### Computed formation energy, Young's modulus and minimum optical phonon frequency across crystals of space group R3m

Here are formation energy, Young's modulus and minimum optical phonon frequency for 15 crystals of space group R3m. Every value was calculated with PET-OMAD-S, using UPET.

| crystal | formation energy (eV/atom) | Young's modulus (GPa) | min. optical phonon at Γ (cm⁻¹) |
|---|---|---|---|
| ZrSi4GeN8 | −0.89 | 430.50 | 127.06 |
| Si7PbC8 | 0.06 | 341.44 | 54.72 |
| InAlN2 | −0.64 | 187.70 | 133.30 |
| LuScPt2Bi2 | −0.95 | 117.82 | 57.74 |
| AlGa3P4 | −0.44 | 112.00 | 60.68 |
| AlGa4P5 | −0.44 | 111.98 | 53.13 |
| Al3In2P5 | −0.40 | 93.70 | 43.25 |
| Al3Ga2As5 | −0.38 | 92.79 | 44.88 |
| Al3In2As3P2 | −0.34 | 83.52 | 38.68 |
| Al2Ga2InAs5 | −0.32 | 83.37 | 35.98 |
| In5As3P2 | −0.19 | 70.04 | 32.01 |
| In5As4P | −0.19 | 67.20 | 31.15 |
| AlGa3InSb5 | −0.10 | 62.85 | 28.27 |
| GaIn4Sb3As2 | −0.11 | 55.93 | 25.97 |
| Li4In2CdPd | −0.40 | 53.03 | 52.64 |

For LuScPt2Bi2 the formation energy is −0.95 eV/atom, the lowest in the set, whereas Si7PbC8 reaches 0.06 eV/atom, the highest. In general, a higher formation energy goes with a lower minimum optical phonon frequency in this table. Against the tendency, Si7PbC8 and Al3In2As3P2 stand the other way round in minimum optical phonon frequency: Si7PbC8 has the higher formation energy (0.06 eV/atom vs. −0.34 eV/atom), but a minimum optical phonon frequency of 54.72 cm⁻¹, which is higher than 38.68 cm⁻¹.